## Computed change in volume per atom and distance to the site's neighbours for point defects in crystals that contain tantalum

We calculated the change in volume per atom and distance to the site's neighbours of 9 point defects in crystals that contain tantalum with PBEsol, using Quantum ESPRESSO, and list them in the following table.

| crystal | crystal structure | defect | change in volume (%) | mean distance to neighbours (Å) |
|---|---|---|---|---|
| Ti2Ta2NbC5 | R3m | 25% W | 0.260 | 2.18 |
| Ta6SiGe | Pm-3 | In-doped, cell of 32 atoms | 1.599 | 2.95 |
| Ta3Nb3Sn2 | Pmm2 | 16.7% Zr | 1.511 | 3.09 |
| TaNbS8 | P422 | 6.25% Se | 1.010 | 2.31 |
| Ta2Nb2P3N | C2 | 8.33% Si | 0.471 | 2.46 |
| K2TaNbO6 | P4/mmm | Mo-doped, cell of 40 atoms | -0.733 | 1.95 |
| TaCrC2 | R-3m | 14.3% Mn | -0.350 | 2.08 |
| Ti2TaCo9 | P4/mmm | 11.1% Al | 3.346 | 2.59 |
| TiTaCN | R3m | P-doped, cell of 28 atoms | 3.508 | 2.36 |

Across the table, a larger change in volume per atom and a larger distance to the site's neighbours generally occur together. Exceptions exist. One is P-doped TiTaCN, whose change in volume per atom of 3.508 % is larger than the 1.511 % of Ta3Nb3Sn2 with 16.7% Zr, while its distance to the site's neighbours of 2.36 Å is smaller than the 3.09 Å of Ta3Nb3Sn2 with 16.7% Zr. The distance to the site's neighbours is largest for Ta3Nb3Sn2 with 16.7% Zr, at 3.09 Å, and smallest for Mo-doped K2TaNbO6, at 1.95 Å. Grouping the crystals by whether they contain carbon gives a mean distance to the site's neighbours of 2.21 Å for the 3 that do and 2.56 Å for the others.